The mean nearest-neighbour distance, density, shear modulus and formation energy of 12 crystals that contain antimony were computed at the PET-MAD-S 1.6 level with UPET. The table below gives the results.

```
crystal,mean nearest-neighbour distance (Å),density (g/cm³),shear modulus (GPa),formation energy (eV/atom)
In6SbAs3N2 (P3m1),2.414,5.98,24.8,-0.0232
AlGa2SbP2 (I-4m2),2.433,4.21,41.1,-0.4372
Al5Sb2P3 (Cm),2.438,3.29,37.8,-0.4843
Al6Sb3AsP2 (P31m),2.475,3.64,33.0,-0.3934
Ga3In2BSb6 (P3m1),2.597,5.63,26.5,-0.0191
AlGaIn4Sb3As3 (Cm),2.615,5.35,24.7,-0.2896
Pd4Sb4TeSe3 (R3),2.659,7.88,29.9,-0.4132
In4BiSbP2 (Pm),2.663,5.75,23.3,-0.2005
Al3Ga2InSb6 (Cm),2.675,4.89,25.6,-0.2395
In4Sb3P (Cm),2.694,5.48,22.1,-0.2411
LaAlGaSb3 (P3m1),2.748,4.82,18.2,-0.3437
Tl2BiSbTe4 (C2/m),3.191,7.42,14.3,-0.3268
```

Of all entries, AlGa2SbP2 gave the highest shear modulus (41.1 GPa) and Tl2BiSbTe4 the lowest (14.3 GPa). The mean nearest-neighbour distance mostly fell as the shear modulus rose across the table. Al6Sb3AsP2 (shear modulus 33.0 GPa, mean nearest-neighbour distance 2.475 Å) and In6SbAs3N2 (shear modulus 24.8 GPa, mean nearest-neighbour distance 2.414 Å) did not fit: the crystal with the higher shear modulus had the larger mean nearest-neighbour distance. The 5 crystals that contain phosphorus had a mean shear modulus of 31.5 GPa. The others had a mean of 23.4 GPa.